For 16 crystals that contain nitrogen, transverse speed of sound, Young's modulus and volume per atom were computed with PBEsol, using VASP, and are collected below. The column for mean atomic mass is fixed by each formula and was not calculated.

| crystal | structure | transverse speed of sound (km/s) | mean atomic mass (u) | Young's modulus (GPa) | volume per atom (Å³) |
|---|---|---|---|---|---|
| VN | NiAs type | 6.14 | 32 | 588 | 8.43 |
| CrMoN2 | Pmm2 | 4.94 | 44 | 510 | 8.92 |
| Hf2TiCN2 | P3m1 | 4.06 | 74 | 451 | 10.97 |
| ZrNb3C2N2 | P3m1 | 4.40 | 53 | 395 | 11.03 |
| Sc4InN5 | Immm | 5.19 | 36 | 346 | 11.48 |
| Y2Sc3N5 | R-3m | 5.25 | 38 | 340 | 12.41 |
| YSc2AlN4 | R-3m | 5.25 | 33 | 329 | 11.23 |
| Y2Sc4InN7 | I4mm | 4.83 | 41 | 311 | 12.37 |
| Sc3In2N5 | Immm | 4.46 | 43 | 304 | 11.76 |
| AlGaInN3 | P2_1 | 3.97 | 42 | 231 | 12.23 |
| ScAl2GaN4 | Pm | 4.49 | 28 | 212 | 11.59 |
| YGa2InN4 | P2/m | 2.75 | 50 | 148 | 11.41 |
| GaInB2N4 | P2/m | 2.95 | 33 | 117 | 11.19 |
| Sr3CaZn2N4 | Amm2 | 2.92 | 49 | 99 | 17.96 |
| Li6I3N | P-3m1 | 2.18 | 44 | 44 | 19.26 |
| Na3PN2O6 | Imm2 | 2.18 | 19 | 28 | 14.14 |

As a rule, though with exceptions, the Young's modulus is higher in crystals whose transverse speed of sound is higher. Compared with Hf2TiCN2, YSc2AlN4 has a higher transverse speed of sound, 5.25 km/s against 4.06 km/s, and nevertheless a lower Young's modulus, 329 GPa against 451 GPa.